Calculated longitudinal speed of sound, lattice parameter c, elastic constant C13 and band gap of crystals with the wurtzite structure that contain nitrogen

For 6 crystals with the wurtzite structure that contain nitrogen, the longitudinal speed of sound, lattice parameter c, elastic constant C13 and band gap were calculated with r2SCAN, using VASP. The results are gathered in the table below.

```
crystal  longitudinal speed of sound (km/s)   c (Å)  C13 (GPa)  band gap (eV)
AcN                                    3.60  6.2531         70            0.3
LaN                                    4.57  5.8386         83            1.5
WN                                     5.42  6.4390        257            0.0
TaN                                    5.45  6.0965        217            0.0
VN                                     8.11  5.4553        208            0.0
BN                                    16.33  4.2120         59            5.7
```

Crystals with a larger band gap tend to have a lower elastic constant C13. The tendency is not without exceptions. Compare LaN with AcN: the band gap of LaN, 1.5 eV, is larger than the 0.3 eV of AcN, and yet the elastic constant C13 of LaN, 83 GPa, is higher than that of AcN, 70 GPa. Of all the crystals listed, WN has the highest elastic constant C13, at 257 GPa. The lowest elastic constant C13 belongs to BN, at 59 GPa.